# Crystals that contain tantalum: densities of states near the Fermi level

We calculate the densities of states near the Fermi level of 11 crystals that contain tantalum with WC in SIESTA 5.4.2, and the following table reports the results. The crystal structures used here come from an earlier relaxation with PBEsol. The column of mean atomic masses follows from the formulas and owes nothing to the calculations.

| crystal | structure | DOS within 0.2 eV of the Fermi level (states/eV per atom) | mean atomic mass (u) |
|---|---|---|---|
| Ti2TaC2N | I4mm | 0.338 | 52.45 |
| Ti3TaSi4 | Pmmm | 0.592 | 54.61 |
| LaTaZn2N4 | I-4m2 | 0.022 | 63.33 |
| LaTaCd2N4 | I-4m2 | 0.065 | 75.09 |
| Ta3Si5Ge | C2 | 0.339 | 83.99 |
| TaNiSi | half-Heusler | 0.723 | 89.24 |
| Hf2TaMoSi4 | Pmm2 | 0.430 | 93.28 |
| TaN | WC type | 0.035 | 97.48 |
| Ta4GeC3 | P-43m | 0.369 | 104.06 |
| TaWGe4 | Cmmm | 0.280 | 109.22 |
| TaPbTe3 | P6_3/mmc | 0.565 | 154.19 |

For the density of states near the Fermi level, TaNiSi marks the upper end of the table at 0.723 states/eV per atom, and LaTaZn2N4 marks the lower end at 0.022 states/eV per atom. The density of states near the Fermi level does not follow the mean atomic mass in any evident way here. Averaged over the 4 crystals that contain nitrogen, the density of states near the Fermi level is 0.115 states/eV per atom. For the rest of the table it is 0.471 states/eV per atom.